**Table of mean nearest-neighbour distance and surface energy for a set of films with (100) faces that contain tellurium**

The table below lists the mean nearest-neighbour distance and surface energy of 11 films with (100) faces that contain tellurium, all calculated with SevenNet-0 in SevenNet.

| crystal | crystal structure | film | mean nearest-neighbour distance (Å) | surface energy (J/m²) |
|---|---|---|---|---|
| Mg4HgTe5(100) | I-4 | 15.3 Å | 2.770 | 0.453 |
| ZnCd2Te3(100) | Imm2 | 8.9 Å | 2.702 | 0.164 |
| AgTe2Se(100) | I4/mmm | 11.7 Å | 2.820 | 0.127 |
| Sn4PbTe4Se(100) | I4/mmm | 4.4 Å | 2.949 | 0.123 |
| LaSbTe(100) | P4/nmm | 10.9 Å | 3.139 | 0.625 |
| Hg5TeSe4(100) | I-4m2 | 8.8 Å | 2.634 | 0.063 |
| Na2Ag2TeO(100) | Cmm2 | 12.2 Å | 2.264 | 0.136 |
| HfWTe8(100) | P422 | 6.6 Å | 2.853 | -0.015 |
| Cd5TeSe2S2(100) | I-4m2 | 8.6 Å | 2.588 | 0.249 |
| Ag2GeTeS2(100) | Imm2 | 6.2 Å | 2.384 | 0.165 |
| Tl2CdSnTe4(100) | I-42m | 4.3 Å | 3.028 | 0.084 |

The largest mean nearest-neighbour distance belongs to LaSbTe(100) and the smallest mean nearest-neighbour distance to Na2Ag2TeO(100), with 3.139 Å and 2.264 Å respectively. There is no clear link between the mean nearest-neighbour distance and the surface energy in these results.